Calculated electron mean free path at 300 K and bulk modulus of crystals with the bcc structure

This table covers 6 crystals with the bcc structure. For each it gives electron mean free path at 300 K and bulk modulus, as calculated with r2SCAN using the unnamed plane-wave code.

```
crystal  electron mean free path at 300 K (nm)  bulk modulus (GPa)
Na                                        47.7                7.72
W                                         19.3              320.33
Mo                                        13.2              272.45
Li                                        12.9               13.06
Ta                                         3.3              202.10
Nb                                         2.4              174.73
```

In this table, the bulk modulus does not clearly track the electron mean free path at 300 K. Na has the longest electron mean free path at 300 K in the table, 47.7 nm. Nb has the shortest electron mean free path at 300 K, 2.4 nm.